## A table of gap between filled and empty levels and substitution energy for tellurium-doped crystals

Using GPAW with PBE+D3(BJ), the gap between filled and empty levels and substitution energy were calculated for 9 tellurium-doped crystals, and the table below gives the values.

```
crystal   crystal structure                      defect  gap between filled and empty levels (eV)  substitution energy (eV)
ZrSnS4                 P2/m  Te-doped, cell of 24 atoms                                      0.00                     1.053
BiSe                  P-3m1  Te-doped, cell of 36 atoms                                      0.00                     0.322
YIO                  P4/nmm  Te-doped, cell of 24 atoms                                      0.00                     2.302
ZrS2              CdI2 type  Te-doped, cell of 27 atoms                                      0.46                     1.367
Ga4Se3S                P3m1  Te-doped, cell of 32 atoms                                      0.85                     0.696
W2SeS3                 P3m1  Te-doped, cell of 24 atoms                                      0.69                     1.471
CdI2                 P6_3mc  Te-doped, cell of 24 atoms                                      0.00                     2.049
WS2                P6_3/mmc  Te-doped, cell of 24 atoms                                      0.80                     1.503
WMoP2Cl2               P3m1  Te-doped, cell of 24 atoms                                      0.00                     1.290
```

As far as this table shows, the gap between filled and empty levels cannot be told from the substitution energy. Of all the entries, Te-doped YIO reaches the highest substitution energy and Te-doped BiSe the lowest substitution energy, at 2.302 eV and 0.322 eV respectively.